# Density and lattice parameter a across crystals of space group P4/mmm that contain sulfur

The table lists 8 crystals of space group P4/mmm that contain sulfur with their density and lattice parameter a. I calculated all values with rVV10 in the unnamed plane-wave code.

| crystal | density (g/cm³) | a (Å) |
|---|---|---|
| Hg2SeS | 9.0 | 4.0506 |
| CdGeS2 | 4.9 | 3.8996 |
| CdPbS2 | 6.5 | 4.1022 |
| CdSnSeS | 5.7 | 4.1559 |
| MgSnS2 | 3.9 | 3.9796 |
| CdSnS2 | 5.3 | 4.0368 |
| Cd4Se3S | 6.4 | 4.0400 |
| Cd2SeS | 6.2 | 3.9965 |

The lattice parameter a is largest for CdSnSeS and smallest for CdGeS2, at 4.1559 Å and 3.8996 Å respectively. On the whole, the density follows the lattice parameter a: a larger lattice parameter a mostly comes with a higher density.

Compare CdSnSeS with Hg2SeS: CdSnSeS has the larger lattice parameter a (4.1559 Å versus 4.0506 Å), but a density (5.7 g/cm³) that is lower than that of Hg2SeS (9.0 g/cm³). The series CdGeS2 3.8996 Å, CdSnS2 4.0368 Å, CdPbS2 4.1022 Å varies a single element down its group. The lattice parameter a rises throughout.